The table below lists the volume per atom and density of 11 crystals that contain lead, as I calculated them with r2SCAN in VASP 6.6.1.

| crystal | structure | volume per atom (Å³) | density (g/cm³) |
|---|---|---|---|
| Si4Ge6SnPb | Pm | 23.93 | 5.06 |
| Na2CuPbBr6 | Fm-3m | 31.98 | 4.13 |
| LiInPb2O6 | P-31m | 13.05 | 8.04 |
| GePb6C5 | P31m | 20.49 | 9.29 |
| TlPbI2Br | Pmmm | 43.09 | 5.74 |
| Si2GePbO8 | C2/m | 9.57 | 6.71 |
| SiGe2Pb | P-4m2 | 26.01 | 6.07 |
| Pb4CCl4 | I4/mmm | 25.28 | 7.17 |
| ZnSnPbSe4 | I-4 | 31.48 | 5.33 |
| TaPbO3 | cubic perovskite | 13.27 | 10.91 |
| Ba3Ta2PbO9 | P6_3/mmc | 16.88 | 7.38 |

- As a rule, the density falls as the volume per atom rises in this table, though not in every case.
- I note GePb6C5 and Si2GePbO8 as one departure from the rule. The volume per atom of GePb6C5 (20.49 Å³) is larger than that of Si2GePbO8 (9.57 Å³), and still its density, 9.29 g/cm³, is higher than 6.71 g/cm³.
- The higher density of GePb6C5 comes from the heavier atoms: a mean atomic mass of 114.66 u for GePb6C5 against 38.67 u for Si2GePbO8. This more than makes up for the larger volume per atom of GePb6C5.
- The crystals LiInPb2O6 and TaPbO3 have nearly the same volume per atom (13.05 Å³ and 13.27 Å³), but their density differs clearly: 8.04 g/cm³ against 10.91 g/cm³.